Calculated mean nearest-neighbour distance, minimum direct gap and density of crystals that contain sulfur

I used VASP with revPBE to calculate the mean nearest-neighbour distance, minimum direct gap and density of 7 crystals that contain sulfur. The table collects the results.

<table>
<tr><th>crystal</th><th>structure</th><th>mean nearest-neighbour distance (Å)</th><th>minimum direct gap (eV)</th><th>density (g/cm³)</th></tr>
<tr><td>Mg4TeS3</td><td>Cm</td><td>2.5261</td><td>2.0</td><td>2.5</td></tr>
<tr><td>Mg4Te2SeS</td><td>P3m1</td><td>2.6409</td><td>1.8</td><td>3.2</td></tr>
<tr><td>MgZn5S6</td><td>P3m1</td><td>2.3853</td><td>2.1</td><td>3.5</td></tr>
<tr><td>Zn5CdS6</td><td>P3m1</td><td>2.3908</td><td>1.6</td><td>4.0</td></tr>
<tr><td>Mg2PbSe2S</td><td>P-3m1</td><td>2.8062</td><td>1.6</td><td>5.3</td></tr>
<tr><td>MgPb2SeS2</td><td>P3m1</td><td>2.8709</td><td>0.9</td><td>6.3</td></tr>
<tr><td>CdPb3S4</td><td>Pmmm</td><td>2.9072</td><td>0.5</td><td>6.8</td></tr>
</table>

Where the density is higher, the minimum direct gap tends to be smaller. I note MgZn5S6 and Mg4TeS3 as one departure from the rule. The density of MgZn5S6 (3.5 g/cm³) is higher than that of Mg4TeS3 (2.5 g/cm³), and still its minimum direct gap, 2.1 eV, is larger than 2.0 eV. For the crystals that contain lead, 3 in all, the minimum direct gap averages 1.0 eV, while the others average 1.9 eV. The minimum direct gap ranges from 0.5 eV for CdPb3S4 to 2.1 eV for MgZn5S6.

As is usual for revPBE, the calculated volumes are slightly larger than measured, so the densities come out slightly low. Not all of the crystals here are known to be makeable, and calculations of this kind do not decide it. Some exist only on paper.